# Density of states near the Fermi level and net spin moment per atom in crystals that contain palladium, computed values

Each row is one of 10 crystals that contain palladium. The columns give the density of states near the Fermi level and net spin moment per atom. These are calculated values (revPBE, SIESTA 5.4.2). Structure relaxation was a separate step. It used another method, PBEsol.

| crystal | structure | DOS within 0.2 eV of the Fermi level (states/eV per atom) | net moment per atom (μB) |
|---|---|---|---|
| In2Co3Pd3Sb2 | Pmm2 | 0.736 | 0.261 |
| In2Co3Pd3Bi2 | Pmm2 | 0.746 | 0.273 |
| Ni2PdPt | Pmmm | 1.442 | 0.543 |
| Fe2CoPd | P4/mmm | 0.654 | 1.934 |
| VPd3 | I4/mmm | 0.796 | 0.178 |
| CoPdSi | Amm2 | 0.724 | 0.228 |
| MnCoNiPd | Pmm2 | 0.711 | 1.575 |
| FePd3 | Cu3Au type | 0.771 | 1.073 |
| VNi2Pd3SiGe2 | Pm | 0.624 | 0.190 |
| FePd | WC type | 0.913 | 1.594 |

Knowing the density of states near the Fermi level of a crystal in this table does not help you guess its net spin moment per atom. VNi2Pd3SiGe2 has the lowest density of states near the Fermi level of all entries. Ni2PdPt has the highest density of states near the Fermi level.